For 12 point defects in crystals that contain aluminium, the table gives maximum shift of a host atom, outward shift of the neighbours and density of states near the Fermi level. The values come from PBEsol calculations that I run in the unnamed plane-wave code.

```json
[
  {"crystal": "TiNbAl12W2", "crystal structure": "I4/mmm", "defect": "Nb-on-W antisite, cell of 32 atoms", "max. shift of a host atom (Å)": 0.01, "mean outward shift of neighbours (Å)": 0.013, "DOS within 0.4 eV of the Fermi level (states/eV per atom)": 0.27},
  {"crystal": "AlW2N", "crystal structure": "P6_3/mmc", "defect": "Al vacancy, cell of 31 atoms", "max. shift of a host atom (Å)": 0.03, "mean outward shift of neighbours (Å)": 0.000, "DOS within 0.4 eV of the Fermi level (states/eV per atom)": 0.54},
  {"crystal": "Al5Co2Ni3", "crystal structure": "Cmmm", "defect": "Ni-on-Al antisite (next to 6 Co and 2 Ni), cell of 40 atoms", "max. shift of a host atom (Å)": 0.04, "mean outward shift of neighbours (Å)": -0.002, "DOS within 0.4 eV of the Fermi level (states/eV per atom)": 0.56},
  {"crystal": "Al3CoRhRu", "crystal structure": "Amm2", "defect": "Al vacancy (next to 2 Co, 4 Rh and 2 Ru), cell of 23 atoms", "max. shift of a host atom (Å)": 0.05, "mean outward shift of neighbours (Å)": -0.035, "DOS within 0.4 eV of the Fermi level (states/eV per atom)": 0.59},
  {"crystal": "Sc3AlCu2", "crystal structure": "P4/mmm", "defect": "Al-on-Sc antisite (8-fold site), cell of 24 atoms", "max. shift of a host atom (Å)": 0.09, "mean outward shift of neighbours (Å)": -0.081, "DOS within 0.4 eV of the Fermi level (states/eV per atom)": 0.71},
  {"crystal": "Al5Cu", "crystal structure": "P-3m1", "defect": "Al vacancy (site 2 of 5), cell of 47 atoms", "max. shift of a host atom (Å)": 0.09, "mean outward shift of neighbours (Å)": -0.041, "DOS within 0.4 eV of the Fermi level (states/eV per atom)": 0.38},
  {"crystal": "Sc2AlSi2", "crystal structure": "P4/mbm", "defect": "Si vacancy, cell of 29 atoms", "max. shift of a host atom (Å)": 0.10, "mean outward shift of neighbours (Å)": -0.028, "DOS within 0.4 eV of the Fermi level (states/eV per atom)": 0.45},
  {"crystal": "ScAl2", "crystal structure": "cubic Laves", "defect": "Al-on-Sc antisite, cell of 24 atoms", "max. shift of a host atom (Å)": 0.11, "mean outward shift of neighbours (Å)": 0.008, "DOS within 0.4 eV of the Fermi level (states/eV per atom)": 0.52},
  {"crystal": "CrAl", "crystal structure": "P4/nmm", "defect": "Al vacancy, cell of 31 atoms", "max. shift of a host atom (Å)": 0.12, "mean outward shift of neighbours (Å)": -0.032, "DOS within 0.4 eV of the Fermi level (states/eV per atom)": 0.70},
  {"crystal": "BaAl2", "crystal structure": "cubic Laves", "defect": "Ba vacancy, cell of 23 atoms", "max. shift of a host atom (Å)": 0.15, "mean outward shift of neighbours (Å)": -0.040, "DOS within 0.4 eV of the Fermi level (states/eV per atom)": 0.53},
  {"crystal": "CaAl8Au4Si", "crystal structure": "P4mm", "defect": "Au vacancy (site 1 of 4), cell of 27 atoms", "max. shift of a host atom (Å)": 0.15, "mean outward shift of neighbours (Å)": -0.141, "DOS within 0.4 eV of the Fermi level (states/eV per atom)": 0.31},
  {"crystal": "Al3InSbAs2P", "crystal structure": "Amm2", "defect": "Sb-on-P antisite, cell of 32 atoms", "max. shift of a host atom (Å)": 0.22, "mean outward shift of neighbours (Å)": 0.191, "DOS within 0.4 eV of the Fermi level (states/eV per atom)": 0.37}
]
```

Of all the crystals here, the Sb-on-P antisite in Al3InSbAs2P comes out with the largest maximum shift of a host atom (0.22 Å), while the Nb-on-W antisite in TiNbAl12W2 has the smallest (0.01 Å). Between the outward shift of the neighbours and the maximum shift of a host atom, this table shows no clear relation.